Calculated density, volume per atom and isotopically pure lattice thermal conductivity at 300 K of crystals that contain oxygen

Listed are 6 crystals that contain oxygen and their density, volume per atom and isotopically pure lattice thermal conductivity at 300 K. The calculations used PET-OMat-S and were carried out in UPET.

| crystal | structure | density (g/cm³) | volume per atom (Å³) | lattice thermal conductivity at 300 K, single isotopes (W/(m K)) |
|---|---|---|---|---|
| MgAl2O4 | spinel | 3.46 | 9.744 | 29 |
| Zn2SiO4 | spinel | 5.26 | 10.050 | 7 |
| GaCuO2 | R-3m | 6.03 | 11.384 | 19 |
| MgZnO2 | P-6m2 | 4.35 | 11.610 | 25 |
| SbO2 | C2/c | 6.33 | 13.449 | 7 |
| CdSnO3 | R-3 | 6.81 | 13.615 | 6 |

CdSnO3 has the highest density in the table, 6.81 g/cm³. The lowest density belongs to MgAl2O4, at 3.46 g/cm³. Where the density is higher, the isotopically pure lattice thermal conductivity at 300 K is mostly lower. Not every crystal fits. GaCuO2 has the higher density (6.03 g/cm³, against 5.26 g/cm³ for Zn2SiO4) but the higher isotopically pure lattice thermal conductivity at 300 K (19 W/(m K), against 7 W/(m K)).